## Computed elastic constant C33 and elastic constant C12 of crystals that contain yttrium

For 12 crystals that contain yttrium, the elastic constant C33 and elastic constant C12 were computed at the PET-OMat-S level with UPET. The values are given in the table. Calculations of this kind did not establish whether all of these crystals can be made, and some exist only on paper.

```
crystal	structure	C33 (GPa)	C12 (GPa)
YGaIn2O6	P-6m2	205.94	143.89
Y3AlIn2N6	P31m	136.51	92.08
Y3Al2GaN6	P3m1	192.26	80.10
Y3Ag4	R-3	100.24	49.90
GdYAs2	R-3m	112.55	35.37
LiYS2	I-42d	49.57	30.28
YAl2GaN4	P3m1	267.17	81.46
YSc3GaN5	R3m	379.14	120.25
Y2ScAlIn4N8	P3m1	179.99	90.52
Y2AlN3	P-3m1	356.26	131.42
YAg2B2C	I4/mmm	234.97	146.59
Y2ZnSnS6	P-6m2	83.44	65.87
```

The calculations placed YSc3GaN5 at the top of the range in elastic constant C33, with 379.14 GPa, and LiYS2 at the bottom, with 49.57 GPa. Crystals with a higher elastic constant C33 mostly showed a higher elastic constant C12 as well. Against this tendency, the elastic constant C33 of YSc3GaN5 (379.14 GPa) exceeded that of YAg2B2C (234.97 GPa), while the elastic constant C12 of YSc3GaN5, at 120.25 GPa, was lower than that of YAg2B2C, at 146.59 GPa. The mean elastic constant C33 was 251.89 GPa among the 6 crystals that contain nitrogen and 131.12 GPa among the others.